# Table of volume per atom and density: crystals that contain tantalum

The following table holds 12 crystals that contain tantalum together with their volume per atom and density, all calculated by me with r2SCAN in the unnamed code.

| crystal | volume per atom (Å³) | density (g/cm³) |
|---|---|---|
| TaGaGe2 (P6_3mc) | 19.2 | 8.557 |
| TaW (P4/mmm) | 16.8 | 17.977 |
| TiTaAlRh (P4mm) | 15.8 | 9.442 |
| Ta2NbBiO10 (Pm) | 14.4 | 6.777 |
| NaTa3Zn2O10 (P4/mmm) | 13.9 | 6.413 |
| Ta3Co3SiGe2 (P-6) | 13.6 | 12.078 |
| LaYTa2O8 (C2) | 13.0 | 7.617 |
| TaVO5 (Pmn2_1) | 12.9 | 5.714 |
| NaTa2O5 (Cmmm) | 12.2 | 7.939 |
| Ta6CN5 (Amm2) | 11.5 | 14.079 |
| ZrTa6C7 (Immm) | 11.3 | 13.188 |
| TaNbC2 (Imma) | 11.2 | 11.057 |

- Sorting the crystals by density does not bring their volume per atom into any recognisable order.
- Dividing the mean atomic mass (in u) by the volume per atom (in Å³) gives the density once I multiply by 1.6605 to express it in g/cm³.
- I find the largest volume per atom for TaGaGe2 (19.2 Å³) and the smallest for TaNbC2 (11.2 Å³).